**Computed elastic constant C12 and longitudinal speed of sound of crystals that contain tin**

Scope: 10 crystals that contain tin. Quantities: elastic constant C12 and longitudinal speed of sound. All were calculated with PBEsol in SIESTA.

```
crystal             C12 (GPa)  longitudinal speed of sound (km/s)
Si11Sn (P-4m2)             32                               7.647
La3Sn (Cu3Au type)         39                               3.485
SnO2 (rutile)             161                               6.529
KSnSb (P6_3mc)             16                               3.177
SnPbSO2 (P4/mmm)           84                               4.876
Cd2SnSe3 (P-3m1)           46                               4.042
SnTe (R3m)                 20                               3.721
Cs4SnS4 (P-43m)             9                               2.542
SnO2 (I4_1/amd)            63                               5.858
SnSO (P2_13)               90                               4.710
```

In most cases, a higher elastic constant C12 goes with a higher longitudinal speed of sound. SnSO and Si11Sn go against this. SnSO has the higher elastic constant C12 (90 GPa against 32 GPa), yet its longitudinal speed of sound is lower: 4.710 km/s against 7.647 km/s. The elastic constant C12 ranges from 9 GPa for Cs4SnS4 to 161 GPa for SnO2 (rutile). Grouped by whether they contain oxygen: mean elastic constant C12 is 100 GPa for the 4 that do and 27 GPa for those that do not.